**Maximum shift of a host atom and outward shift of the neighbours of point defects in crystals that contain sulfur**

We look at the maximum shift of a host atom and outward shift of the neighbours of 6 point defects in crystals that contain sulfur. The numbers are calculated, not measured. The method is PBE+D3(BJ), and the program is the unnamed code.

| crystal | crystal structure | defect | max. shift of a host atom (Å) | mean outward shift of neighbours (Å) |
|---|---|---|---|---|
| ScBiTe2S | R3m | Bi vacancy (site 1 of 2), cell of 29 atoms | 2.554 | -0.50 |
| PtTeS | P-3m1 | S-on-Te antisite, cell of 24 atoms | 0.163 | -0.07 |
| ZrSeS | P3m1 | S-on-Se antisite (site 2 of 3), cell of 36 atoms | 0.028 | -0.03 |
| WMoSe2S2 | P-6m2 | W vacancy, cell of 23 atoms | 0.081 | 0.02 |
| Ga9In3Te2SeS9 | P31m | Ga-on-S antisite (site 2 of 4), cell of 24 atoms | 0.269 | 0.05 |
| GeSeS | P2/m | Se vacancy, cell of 23 atoms | 0.320 | 0.25 |

The largest outward shift of the neighbours in the table is that of the Se vacancy in GeSeS. The smallest is that of the Bi vacancy in ScBiTe2S. The maximum shift of a host atom does not follow the outward shift of the neighbours in any clear way. Neither rises nor falls with the other.